### Maximum gap near the Fermi level and maximum atomic spin moment across point defects in crystals that contain oxygen

Here we have 14 point defects in crystals that contain oxygen, and for each one the table lists the maximum gap near the Fermi level and maximum atomic spin moment, which we calculated with PBE in Quantum ESPRESSO 7.5.

| crystal | crystal structure | defect | max. gap near the Fermi level (eV) | max. spin moment of an atom (μB) |
|---|---|---|---|---|
| BiFeO3 | R3c | Bi-on-Fe antisite, cell of 30 atoms | 0.49 | 3.56 |
| ScFe2BiO6 | R3 | Ni-doped, cell of 40 atoms | 0.75 | 3.53 |
| CoCO3 | R-3c | 25% Cu | 0.87 | 2.60 |
| Sr2LaFeO6 | R-3 | Na-doped, cell of 30 atoms | 0.68 | 2.32 |
| Li2NiW2O8 | P-1 | W vacancy, cell of 25 atoms | 0.34 | 0.77 |
| HfTiO4 | Pmma | 12.5% N | 1.17 | 0.63 |
| Cs2SrV4O12 | P4/mmm | V vacancy, cell of 37 atoms | 1.23 | 0.56 |
| Zr3HfO8 | Amm2 | 12.5% N | 2.76 | 0.53 |
| YTaO4 | P2/c | 6.25% N | 2.62 | 0.48 |
| MgZn2O3 | Cmc2_1 | N-doped, cell of 24 atoms | 1.06 | 0.38 |
| In2O3 | Ia-3 | In vacancy (site 2 of 2), cell of 39 atoms | 1.02 | 0.30 |
| TiSiO4 | P2 | Ti vacancy (site 2 of 3), cell of 35 atoms | 1.70 | 0.29 |
| BaTiO3 | R3m | Ti vacancy, +1.2% biaxial strain in the (0001) plane, cell of 34 atoms | 2.58 | 0.28 |
| TaAlN2O | Cc | W-doped, cell of 30 atoms | 2.24 | 0.23 |

For maximum gap near the Fermi level, the two ends are Zr3HfO8 with 12.5% N at 2.76 eV and the W vacancy in Li2NiW2O8 at 0.34 eV. Now compare maximum atomic spin moment with maximum gap near the Fermi level: crystals with a larger maximum atomic spin moment mostly have a smaller maximum gap near the Fermi level.

If you compare Zr3HfO8 with 12.5% N with the Ti vacancy in TiSiO4, it goes against the trend. Zr3HfO8 with 12.5% N has the larger maximum atomic spin moment (0.53 μB against 0.29 μB), and still its maximum gap near the Fermi level (2.76 eV) is larger than that of the Ti vacancy in TiSiO4 (1.70 eV). For the maximum gap near the Fermi level, the 3 crystals that contain iron give a mean of 0.64 eV, and all the others a mean of 1.60 eV.